This table covers 8 crystals of space group R3. For each of them it gives the lattice parameter c and Debye temperature. The values come from PBEsol calculations run in CP2K.

```
crystal      c (Å)  elastic Debye temperature (K)
Sc3AlO6    13.8044                            726
AlGaIn2O6  13.7972                            535
AlIn3O6    14.1220                            496
LiTa2AgO6  13.7531                            431
Zn2GeSnO6  13.8934                            410
CaCdSn2O6  15.2778                            409
LuTaPb2O6  14.8640                            275
Ge7Te6Se   10.6776                            241
```

A crystal's Debye temperature gives no clear hint of its lattice parameter c in this set. Split the table into the 3 crystals that contain aluminium and the others. The mean Debye temperature is 586 K in the first group. It is 353 K in the second.